Listed below are 14 films that contain aluminium together with their mean nearest-neighbour distance, surface energy, electron affinity and ionisation energy, as calculated with PBEsol in VASP.

```
crystal,crystal structure,film,mean nearest-neighbour distance (Å),surface energy (J/m²),electron affinity (eV),ionisation energy (eV)
AlGa4N5(100),I-4,7.1 Å,1.867,3.5,5.69,5.773
Y2ScAlN4(11-20),R3m,8.1 Å,2.124,2.2,2.56,3.080
Li3Al2GaO6(100),C2/m,8.7 Å,1.868,2.1,2.66,5.085
TaAlO4(010),Pbcn,16.9 Å,1.856,1.4,3.88,7.106
GaAlP2(100),Pmn2_1,5.8 Å,2.328,0.9,4.61,5.706
Al2PN(11-20),R3m,5.2 Å,1.970,0.9,4.44,5.219
Al2GaInP4(010),Cm,7.9 Å,2.359,0.8,4.26,5.557
AlIn2P2N(11-20),P3m1,7.7 Å,2.232,0.7,4.45,5.374
Al2GaSbAs2(11-20),P3m1,6.2 Å,2.488,0.7,4.99,5.107
Al3SbAs2(11-20),P3m1,8.3 Å,2.479,0.7,4.32,5.130
Al5Sb3As2(100),I-4m2,8.5 Å,2.536,0.7,4.27,4.918
Al2SbAs(11-20),R3m,8.4 Å,2.501,0.6,4.29,5.090
Al2GaInSb4(010),Cm,8.8 Å,2.674,0.5,4.09,4.741
AlGaS3(010),Cc,6.4 Å,2.234,0.4,3.85,6.017
```

Of the crystals in the table, Al2GaInSb4(010) has the largest mean nearest-neighbour distance, at 2.674 Å, and TaAlO4(010) the smallest, at 1.856 Å. As a rule, crystals with a larger mean nearest-neighbour distance tend to have a lower surface energy, though the tendency is not strict.

One exception is Al5Sb3As2(100): its mean nearest-neighbour distance of 2.536 Å is larger than that of AlGaS3(010) (2.234 Å), but its surface energy, 0.7 J/m², is higher than the 0.4 J/m² of AlGaS3(010). A further exception involves Al2GaInP4(010) and AlIn2P2N(11-20): Al2GaInP4(010) has the larger mean nearest-neighbour distance (2.359 Å against 2.232 Å), yet its surface energy is higher than that of AlIn2P2N(11-20) (0.8 J/m² against 0.7 J/m²).